### Calculated electron affinity, minimum direct gap and ionisation energy of films that contain gallium

Listed below are 14 films that contain gallium and their electron affinity, minimum direct gap and ionisation energy, each computed in GPAW with HSE06@PBE. These calculations start from structures relaxed with a different method, r2SCAN.

| crystal | crystal structure | film | electron affinity (eV) | minimum direct gap (eV) | ionisation energy (eV) |
|---|---|---|---|---|---|
| GaBN2(11-20) | P3m1 | 5.7 Å | 2.9 | 3.118 | 6.0 |
| GaB2N3(100) | Imm2 | 8.2 Å | 3.2 | 3.764 | 6.7 |
| LiGaO2(100) | Pna2_1 | 8.1 Å | 3.3 | 3.682 | 7.0 |
| GaIn3P4(010) | Cm | 4.1 Å | 3.4 | 2.718 | 6.1 |
| AlGaInP3(010) | Cm | 3.9 Å | 3.4 | 2.940 | 6.2 |
| Ga5As2P3(100) | C2 | 17.5 Å | 3.4 | 1.752 | 5.1 |
| AlGa2N3(100) | Imm2 | 6.3 Å | 3.5 | 3.256 | 6.6 |
| GaAlAs2(11-20) | P3m1 | 12.0 Å | 3.7 | 2.074 | 5.6 |
| GaIn2AsP2(010) | Imm2 | 12.3 Å | 3.8 | 1.512 | 5.3 |
| AgGaS2(110) | I-42d | 8.2 Å | 3.9 | 2.945 | 6.8 |
| Al3Ga2P5(010) | Cm | 7.7 Å | 4.0 | 2.341 | 6.1 |
| AlGa2InP4(010) | Cm | 5.9 Å | 4.2 | 1.902 | 6.1 |
| Ga3InAs2P2(010) | Cm | 6.0 Å | 4.5 | 1.286 | 5.6 |
| GaInAg2Se4(100) | I-4 | 12.0 Å | 5.0 | 1.462 | 6.3 |

Of the crystals listed, GaB2N3(100) has the largest minimum direct gap, 3.764 eV, and Ga3InAs2P2(010) has the smallest minimum direct gap, 1.286 eV. An inverse relation between minimum direct gap and electron affinity is observed: a larger minimum direct gap mostly goes with a smaller electron affinity.

A counterexample is AgGaS2(110), whose minimum direct gap (2.945 eV) is larger than that of Ga5As2P3(100) (1.752 eV) but whose electron affinity (3.9 eV) is larger than the value for Ga5As2P3(100) (3.4 eV). The mean minimum direct gap is 1.656 eV among the 4 crystals that contain arsenic and 2.813 eV among those that do not.